# Computed values: volume per atom, density and formation energy of crystals that contain hafnium

This table holds calculated volume per atom, density and formation energy for 8 crystals that contain hafnium. The method was rVV10, run in the unnamed code. The column of mean atomic mass is not output of the calculations. It is taken from the formula.

```
crystal            mean atomic mass (u)  volume per atom (Å³)  density (g/cm³)  formation energy (eV/atom)
Hf4Te7S (P3m1)                   136.60                30.634            7.405                      -0.868
Hf4Te5S3 (Cm)                    120.68                28.653            6.994                      -1.088
HfVSe4 (P-3m1)                    90.89                23.358            6.461                      -0.914
Hf2TeS3 (P-3m1)                   96.79                25.372            6.335                      -1.444
HfVSe2S2 (P-3m1)                  75.25                21.647            5.772                      -1.038
HfVSe2S2 (P3m1)                   75.25                21.844            5.720                      -1.090
Hf2Sn2SeS7 (P3m1)                 74.82                23.628            5.258                      -1.063
HfVS4 (P-3m1)                     59.61                20.399            4.853                      -1.276
```

The volume per atom ranges from 20.399 Å³ for HfVS4 to 30.634 Å³ for Hf4Te7S. In most pairs of crystals, the one with the higher mean atomic mass also has the larger volume per atom. HfVSe2S2 (P-3m1) is an exception. Its mean atomic mass is higher than that of Hf2Sn2SeS7, 75.25 u against 74.82 u. Yet its volume per atom is smaller, 21.647 Å³ against 23.628 Å³. Of the crystals listed, 3 contain tellurium. Their volume per atom averages 28.220 Å³, against 22.175 Å³ for the others.